Here 11 point defects in crystals that contain oxygen appear with their change in volume per atom, distance to the site's neighbours and maximum gap near the Fermi level, each computed with PBEsol using Quantum ESPRESSO.

| crystal | crystal structure | defect | change in volume (%) | mean distance to neighbours (Å) | max. gap near the Fermi level (eV) |
|---|---|---|---|---|---|
| AlCuO2 | R-3m | Ge-doped, cell of 28 atoms | 2.1 | 1.934 | 1.3 |
| MgO | rock salt | 12.5% Ga | 4.0 | 2.181 | 2.8 |
| WMoO6 | P4mm | Nb-doped, cell of 32 atoms | 1.2 | 1.930 | 0.5 |
| SrWO4 | I4_1/a | Mo-doped, cell of 24 atoms | -0.1 | 1.777 | 3.9 |
| ZrO2 | P2_1/c | Y-doped, cell of 24 atoms | 2.4 | 2.265 | 3.8 |
| Li2HfMoO6 | R3 | Nb-doped, cell of 40 atoms | 0.9 | 1.984 | 2.5 |
| WO3 | ReO3 type | H-doped, cell of 32 atoms | -0.4 | 1.928 | 0.6 |
| SiGeO4 | P2_1/c | Sb-doped, cell of 36 atoms | 5.6 | 2.031 | 1.9 |
| Ga2PbO4 | Ama2 | 4.17% Br | 5.3 | 2.510 | 3.3 |
| Zr2HfTiO8 | I-4 | Ta-doped, cell of 48 atoms | 0.3 | 1.903 | 3.6 |
| AlGaIn2O6 | P-6m2 | 5.56% F | 2.3 | 2.072 | 1.6 |

Mo-doped SrWO4 has the largest maximum gap near the Fermi level in the table, 3.9 eV, and Nb-doped WMoO6 the smallest, 0.5 eV. The distance to the site's neighbours and the maximum gap near the Fermi level show no clear relation in this table. Nb-doped WMoO6 and Ta-doped Zr2HfTiO8 have nearly the same distance to the site's neighbours (1.930 Å and 1.903 Å) but clearly different maximum gaps near the Fermi level (0.5 eV and 3.6 eV).